Results for films with (110) faces: work function, surface energy and density of states near the Fermi level

The following values are calculated, not measured: work function, surface energy and density of states near the Fermi level for 10 films with (110) faces, obtained with PBEsol in the unnamed plane-wave code.

```
crystal,crystal structure,film,work function (eV),surface energy (J/m²),DOS within 0.2 eV of the Fermi level (states/eV per atom)
Ru(110),fcc,16.0 Å,4.47,3.18,1.148
AlCoCu(110),I4mm,8.0 Å,4.77,2.05,0.800
Mo(110),bcc,15.5 Å,4.66,3.08,0.732
IrO2(110),I4_1/amd,6.8 Å,5.81,1.72,0.729
TiAl2Ag(110),P4/mmm,8.1 Å,4.34,1.52,0.678
WO2(110),P4_2/mnm,3.5 Å,5.67,1.63,0.581
Li(110),fcc,9.2 Å,3.09,0.56,0.573
ZrTi2N2O(110),I4mm,8.7 Å,2.41,1.23,0.502
TiVC2(110),P4/mmm,12.6 Å,4.19,1.55,0.353
Au(110),fcc,10.1 Å,5.08,1.25,0.329
```

Of the crystals listed, Ru(110) has the highest density of states near the Fermi level, at 1.148 states/eV per atom, while Au(110) has the lowest, at 0.329 states/eV per atom. On the whole, the density of states near the Fermi level follows the surface energy: where the surface energy is higher, the density of states near the Fermi level is usually higher too. Compare TiVC2(110) with Li(110). The surface energy is 1.55 J/m² for TiVC2(110) and 0.56 J/m² for Li(110), so it is higher for TiVC2(110), yet the density of states near the Fermi level of TiVC2(110), 0.353 states/eV per atom, is lower than the 0.573 states/eV per atom of Li(110).